The table below gives the calculated density and volume per atom of 7 crystals of three elements, obtained with SevenNet-l3i5 in SevenNet 0.13.0. The mean atomic mass is not a calculated result but follows from the formula.

```
crystal	structure	mean atomic mass (u)	density (g/cm³)	volume per atom (Å³)
Na2LiS3	Amm2	24.8	1.95	21.16
MnWB4	P2_1/m	47.0	8.94	8.73
Si3Ge3Sn2	P2_1	67.4	4.45	25.17
GeSn3O8	P2/m	46.4	6.49	11.88
Fe2WB3	C2/m	54.7	10.16	8.93
BaCuP	P6_3/mmc	77.3	5.40	23.76
Mg3Te2S	P3m1	60.0	3.28	30.39
```

Crystals with a larger volume per atom tend to have a lower density. The tendency does not hold for Si3Ge3Sn2 against Na2LiS3: the volume per atom is larger for Si3Ge3Sn2 (25.17 Å³ against 21.16 Å³), whereas its density is higher (4.45 g/cm³ against 1.95 g/cm³). With a mean atomic mass of 67.4 u against 24.8 u for Na2LiS3, Si3Ge3Sn2 ends up denser even though each atom occupies more room. The volume per atom ranges from 8.73 Å³ for MnWB4 to 30.39 Å³ for Mg3Te2S.